For 14 films with (11-20) faces, the density of states near the Fermi level and maximum atomic spin moment given below were calculated with r2SCAN in VASP. The calculations rest on structures relaxed earlier with PBEsol.

```
crystal          crystal structure                    film  DOS within 0.2 eV of the Fermi level (states/eV per atom)  max. spin moment of an atom (μB)
CoRu(11-20)                   R-3m                   9.0 Å                                                        1.1                               1.9
CoRh(11-20)                   R-3m                   7.8 Å                                                        1.0                               2.2
NiPd(11-20)                WC type                   5.3 Å                                                        1.0                               1.1
CoNi(11-20)                WC type                   7.3 Å                                                        1.0                               2.1
MnCo(11-20)                WC type                   7.3 Å                                                        1.0                               3.9
NiPt(11-20)                WC type                   8.0 Å                                                        0.9                               1.1
FeNiPt(11-20)                 P3m1                   4.0 Å                                                        0.9                               3.2
NiCu(11-20)                WC type                   6.2 Å                                                        0.8                               0.8
Fe2Si(11-20)                 P-3m1                   5.8 Å                                                        0.7                               2.8
Ta6Cr4C5(11-20)                  –  8 Å, Cr at the surface                                                        0.7                               2.5
CaMn2P2(11-20)               P-3m1                   5.6 Å                                                        0.5                               3.3
SrMn2As2(11-20)              P-3m1                   7.9 Å                                                        0.5                               3.5
TaVN2(11-20)                 P-6m2                   4.3 Å                                                        0.3                               1.1
Cs2TiPCl(11-20)              P-6m2                   8.5 Å                                                        0.2                               1.4
```

At the top of the maximum atomic spin moment scale stands MnCo(11-20) with 3.9 μB, at the bottom NiCu(11-20) with 0.8 μB. Across the table, the density of states near the Fermi level varies without evident dependence on the maximum atomic spin moment. Of the crystals listed, 3 contain manganese. Their maximum atomic spin moment averages 3.6 μB, that of the others 1.8 μB.